# Calculated density of states near the Fermi level and defect formation energy for point defects in crystals that contain phosphorus

Below are density of states near the Fermi level and defect formation energy of 7 point defects in crystals that contain phosphorus. All values were calculated with LDA in Quantum ESPRESSO.

```
crystal     crystal structure                                      defect  DOS within 0.4 eV of the Fermi level (states/eV per atom)  defect formation energy (eV)
Ga3SbAsP                 P3m1         Sb-on-As antisite, cell of 24 atoms                                                      0.050                         0.506
In2Pt10AsP               Pmmm          P-on-In antisite, cell of 28 atoms                                                      0.319                         2.090
Al5BP2N4                 P3m1            B interstitial, cell of 37 atoms                                                      0.104                         0.721
ZnSiAsP                   R3m         As-on-Zn antisite, cell of 28 atoms                                                      0.176                         1.983
BaCuP                P6_3/mmc            H interstitial, cell of 25 atoms                                                      0.234                        −0.210
Hf3Si3P8                 Imm2   P vacancy (site 2 of 4), cell of 27 atoms                                                      0.357                         1.458
Al2Ga2PN3                Pmm2  Al vacancy (next to 2 N), cell of 31 atoms                                                      0.123                         3.135
```

Density of states near the Fermi level spans from 0.050 states/eV per atom for the Sb-on-As antisite in Ga3SbAsP to 0.357 states/eV per atom for the P vacancy in Hf3Si3P8. No clear relation between density of states near the Fermi level and defect formation energy shows in this table. The defect energies are for neutral defects, with atoms exchanged with the pure elements.